Values: density of states near the Fermi level and work function of 16 films that contain tungsten, obtained from HSE06 calculations run in the unnamed plane-wave code. Before these calculations, the structures were relaxed using PBEsol.

```
crystal	film	DOS within 0.2 eV of the Fermi level (states/eV per atom)	work function (eV)
W2SiGe3(101)	12 Å, Si at the surface	0.34	5.1
WGe2(101)	12 Å, Ge at the surface	0.32	4.9
Ta10CoRuW8(110)	9 Å, Co at the surface	0.61	4.9
Ta10CuRuW8(110)	9 Å, Cu at the surface	0.56	4.9
Ta10NiRuW8(110)	9 Å, Ni at the surface	0.60	4.8
W2Ge3As(101)	12 Å, As at the surface	0.22	4.8
NbWSi(001)	10 Å, Si at the surface	0.52	4.7
AlW2Ge3(101)	12 Å, Al at the surface	0.41	4.4
NbW8(100)	10 Å, W at the surface	0.46	4.3
Ta3WMo(100)	7 Å, Mo at the surface	0.64	4.1
Ta3VW(100)	7 Å, V at the surface	0.78	4.1
V7W2(111)	8 Å, W at the surface	0.65	4.1
TaNbW(001)	10 Å, Ta at the surface	0.54	4.1
Ta4W(100)	7 Å, Ta at the surface	0.65	4.1
Ta3NbW(100)	7 Å, Nb at the surface	0.70	4.0
Nb2W(001)	10 Å, Nb at the surface	0.83	3.9
```

Broadly, density of states near the Fermi level and work function run opposite, so a higher density of states near the Fermi level usually means a smaller work function. Ta10CoRuW8(110) goes against this: its density of states near the Fermi level is higher than that of AlW2Ge3(101) (0.61 states/eV per atom against 0.41 states/eV per atom), yet its work function is larger (4.9 eV against 4.4 eV).